Maximum shift of a host atom, outward shift of the neighbours and defect formation energy across germanium vacancies

This page collects the calculated maximum shift of a host atom, outward shift of the neighbours and defect formation energy of 12 germanium vacancies, obtained with PBE in Quantum ESPRESSO.

```
crystal     crystal structure                                                                 defect  max. shift of a host atom (Å)  mean outward shift of neighbours (Å)  defect formation energy (eV)
HfSiGe2O8                  P2                             Ge vacancy (site 2 of 2), cell of 23 atoms                            0.3                                 0.155                          9.79
SiGe5N8                    Pm                             Ge vacancy (site 2 of 5), cell of 27 atoms                            0.2                                 0.025                          8.69
ScAuGe                 P6_3mc                                           Ge vacancy, cell of 35 atoms                            0.3                                −0.103                          2.06
GeO2                     Pa-3                                           Ge vacancy, cell of 23 atoms                            0.2                                 0.158                          5.01
Si3Ge4Sn                  R3m                             Ge vacancy (site 6 of 8), cell of 47 atoms                            2.2                                −0.630                          2.42
Si7Ge2Sn                  R3m                            Ge vacancy (next to 4 Si), cell of 29 atoms                            0.6                                −0.315                          3.08
Si2Ge3SnN8                 Pm                             Ge vacancy (site 2 of 3), cell of 27 atoms                            0.2                                 0.103                          8.77
SiGeO4                   Cmmm  Ge vacancy, +1.6% biaxial strain in the (001) plane, cell of 23 atoms                            0.1                                 0.091                         10.02
Si5Ge2                    R3m                             Ge vacancy (site 3 of 4), cell of 41 atoms                            0.4                                −0.335                          3.19
Zr3Ge3N8                   C2                             Ge vacancy (site 2 of 2), cell of 27 atoms                            1.1                                 0.232                          4.45
ZrHfGe2O8                 I-4                             Ge vacancy (site 1 of 2), cell of 23 atoms                            0.2                                 0.185                         10.52
RuGe                    P2_13                                           Ge vacancy, cell of 31 atoms                            0.1                                −0.054                          2.41
```

In most cases, a crystal with a higher defect formation energy also has a larger outward shift of the neighbours. Not all crystals follow this. The Ge vacancy in SiGeO4 has a higher defect formation energy than the Ge vacancy in Zr3Ge3N8 (10.02 eV against 4.45 eV) but a smaller outward shift of the neighbours (0.091 Å against 0.232 Å). With 2.42 eV and 2.41 eV, the Ge vacancy in Si3Ge4Sn and the Ge vacancy in RuGe are close in defect formation energy, while their outward shift of the neighbours is clearly apart (−0.630 Å and −0.054 Å). The energies given are for neutral defects whose atoms are exchanged with the pure elements.